Computed minimum direct gaps, crystals that contain lead

Calculations with MS2 in VASP gave the minimum direct gaps shown below for 9 crystals that contain lead. The crystal structures were relaxed beforehand with a different method, PBEsol. Mean atomic mass is derived from the formula, not from the calculations.

| crystal | structure | minimum direct gap (eV) | mean atomic mass (u) |
|---|---|---|---|
| CdPb4S5 | P-6m2 | 1.378 | 110 |
| Li2SnPbTe4 | I-4 | 1.036 | 106 |
| PbS2 | I4/mcm | 0.994 | 90 |
| Au4PbP10 | R3m | 0.880 | 87 |
| BaSn2PbO6 | Pmm2 | 2.193 | 68 |
| BaSn2PbO6 | I4mm | 1.586 | 68 |
| TiSnPb2O6 | P4/mmm | 2.122 | 68 |
| PbSb2O6 | P-31m | 2.539 | 61 |
| BaTi2PbO6 | I4mm | 2.414 | 54 |

The extremes of minimum direct gap are 2.539 eV for PbSb2O6 and 0.880 eV for Au4PbP10. The mean atomic mass and the minimum direct gap tend to move in opposite directions. Where the mean atomic mass is higher, the minimum direct gap is mostly smaller. One exception is CdPb4S5 against Au4PbP10: CdPb4S5 has the higher mean atomic mass (110 u against 87 u), yet its minimum direct gap is larger (1.378 eV against 0.880 eV). The 5 crystals that contain oxygen have a mean minimum direct gap of 2.171 eV. The others average 1.072 eV.